The table lists ionisation energy, minimum direct gap and electron affinity for 14 films with (001) faces, calculated with HSE06 in VASP. Before these calculations, all structures had been relaxed with PBE.

| crystal | crystal structure | film | ionisation energy (eV) | minimum direct gap (eV) | electron affinity (eV) |
|---|---|---|---|---|---|
| TiGe2O6(001) | C2 | 17.6 Å | 9.358 | 5.7 | 3.663 |
| SnO2(001) | rutile | 8.1 Å | 7.645 | 1.9 | 5.725 |
| RbBH4(001) | F-43m | 13.9 Å | 7.504 | 6.7 | 0.769 |
| TiO2(001) | P4_2/mnm | 8.9 Å | 7.398 | 4.0 | 3.369 |
| Rb2KF3(001) | – | 8 Å, Rb at the surface | 6.910 | 6.2 | 0.837 |
| CsI3(001) | Pnma | 5.2 Å | 6.850 | 3.1 | 3.818 |
| Si2GeN4(001) | P2_1/m | 13.6 Å | 6.603 | 2.7 | 3.958 |
| CdSbS2Cl(001) | Pnma | 12.8 Å | 5.982 | 1.7 | 4.344 |
| OsS2(001) | Pa-3 | 11.3 Å | 5.537 | 1.2 | 4.380 |
| MgZnCdO3(001) | – | 9 Å, Cd at the surface | 5.275 | 1.5 | 3.829 |
| Ge(001) | diamond | 11.5 Å, H-capped | 5.035 | 1.5 | 3.517 |
| PbTe(001) | rock salt | 13.1 Å | 5.013 | 1.6 | 3.386 |
| SrO(001) | rock salt | 15.6 Å | 4.546 | 3.4 | 1.132 |
| Ba2TiO4(001) | I4/mmm | 20.2 Å | 4.136 | 3.3 | 0.980 |

Of the crystals listed, SnO2(001) has the largest electron affinity and RbBH4(001) the smallest. Electron affinity and minimum direct gap tend to move in opposite directions: where electron affinity is larger, minimum direct gap is mostly smaller. One exception: Si2GeN4(001), with electron affinity 3.958 eV, has a minimum direct gap of 2.7 eV, while Ge(001), with electron affinity 3.517 eV, has 1.5 eV. So Si2GeN4(001) has the larger electron affinity but its minimum direct gap is larger. TiO2(001) and PbTe(001) have nearly the same electron affinity (3.369 eV and 3.386 eV) but clearly different minimum direct gaps (4.0 eV and 1.6 eV).